**Computed band gaps of selected crystals of three elements**

The table below lists the band gaps of 8 crystals of three elements, calculated with LDA in Elk. The calculations start from structures that had been relaxed beforehand with PBEsol. The mean atomic mass follows from the formula, so it is not a calculated result.

| crystal | structure | band gap (eV) | mean atomic mass (u) |
|---|---|---|---|
| ScAlO3 | R3c | 4.650 | 24.0 |
| CsCdCl3 | cubic perovskite | 1.498 | 70.3 |
| ScInN2 | P3m1 | 1.467 | 46.9 |
| ZrSiO4 | Cmmm | 1.319 | 30.6 |
| Ga2CuIr | Heusler | 0.000 | 98.8 |
| ZrSiS | P4/nmm | 0.000 | 50.5 |
| YAgSb2 | P4/nmm | 0.000 | 110.1 |
| ZnHgSe2 | P3m1 | 0.000 | 106.0 |

Taken as a whole, the table shows a tendency for the band gap to be smaller in crystals whose mean atomic mass is higher. For CsCdCl3 (mean atomic mass 70.3 u, band gap 1.498 eV) and ZrSiO4 (mean atomic mass 30.6 u, band gap 1.319 eV), the tendency fails: the higher mean atomic mass belongs to CsCdCl3, yet its band gap is larger.